The table below collects the calculated formation energy and volume per atom of 12 crystals of space group P4/nmm, obtained with SevenNet-0 in SevenNet 0.13.0.

```
crystal     formation energy (eV/atom)  volume per atom (Å³)
BaSrHfTiO6                       -3.27                13.671
BaO                              -2.41                22.313
La2AsN                           -1.43                24.847
ThSbS                            -1.39                25.674
ThSbSe                           -1.28                26.948
ZrIrP2                           -0.91                16.041
ZrPdP2                           -0.86                16.382
YCuAs2                           -0.83                18.986
YAgAs2                           -0.77                20.799
YAuAs2                           -0.74                20.693
CaTi2Sn2                         -0.14                25.110
NiPdPb                           -0.04                17.613
```

In this table the volume per atom and the formation energy show no clear relation. Between BaSrHfTiO6 and ThSbSe lies the full spread in volume per atom, from 13.671 Å³ to 26.948 Å³. In the series YCuAs2 18.986 Å³, YAgAs2 20.799 Å³, YAuAs2 20.693 Å³, the volume per atom follows no steady direction.